Films that contain nickel compared by surface energy and mean nearest-neighbour distance

This table covers 8 films that contain nickel. Its columns hold the surface energy and mean nearest-neighbour distance, which we obtain from EAM calculations in LAMMPS 22 Jul 2025.

| crystal | crystal structure | film | surface energy (J/m²) | mean nearest-neighbour distance (Å) |
|---|---|---|---|---|
| NiPd3(001) | C2/c | 8.8 Å | 1.521 | 2.6275 |
| Fe2NiPt(110) | Pmmm | 6.3 Å | 2.130 | 2.4932 |
| NiMo2(101) | I4/mcm | 3.7 Å | 2.250 | 2.5311 |
| Al5Ni2(100) | C2/m | 8.9 Å | 1.415 | 2.4992 |
| Fe3CoNiPd(010) | Cm | 3.6 Å | 1.749 | 2.4884 |
| TiNiCu(110) | I4mm | 6.6 Å | 1.614 | 2.5309 |
| TaNi2(001) | I4/mmm | 3.9 Å | 1.709 | 2.6199 |
| Ni3Au2(10-11) | R-3m | 9.4 Å | 1.344 | 2.5198 |

Across the table, the mean nearest-neighbour distance and the surface energy vary without a clear pattern between them. A similar mean nearest-neighbour distance does not guarantee a similar surface energy: NiMo2(101) and TiNiCu(110) give 2.5311 Å and 2.5309 Å, but 2.250 J/m² and 1.614 J/m².